### Density and formation energy for crystals of space group Pmm2

This table holds 16 crystals of space group Pmm2. Its columns give the density and formation energy. All values came from r2SCAN calculations in VASP 6.6.1.

```
crystal      density (g/cm³)  formation energy (eV/atom)
ZrHfTa2Si4              9.15                      -0.383
SiGeSnPb2C3             7.61                       0.838
TaFePb2O6               9.43                      -2.049
Sc3Al2InN6              5.03                      -1.465
KScSn2O6                5.10                      -2.224
AlIn5As4N2              5.77                      -0.244
CsRb6Na5O12             3.50                      -1.113
K2Sc2TeSO2              2.89                      -2.080
TiNbPb2O6               8.39                      -2.416
Cu3SbS4                 4.65                      -0.240
CoNi2PdSi8              5.21                      -0.331
TaNb3Bi2As2            10.50                      -0.150
Hf2TiVO8                6.47                      -3.411
GePb6C5                 9.25                       1.238
TaMoN2                 12.08                      -0.901
BePbSeS                 5.56                      -0.555
```

Of all the crystals, GePb6C5 reached the highest formation energy: 1.238 eV/atom. Hf2TiVO8 had the lowest formation energy: -3.411 eV/atom. We looked for a link between density and formation energy. The table showed none that was clear. Among the crystals that contain oxygen, 6 in all, the formation energy averaged -2.216 eV/atom. The remaining crystals averaged -0.219 eV/atom. Compare TaFePb2O6 with GePb6C5. Their density values were close, 9.43 g/cm³ and 9.25 g/cm³. Their formation energy values, -2.049 eV/atom and 1.238 eV/atom, were clearly apart.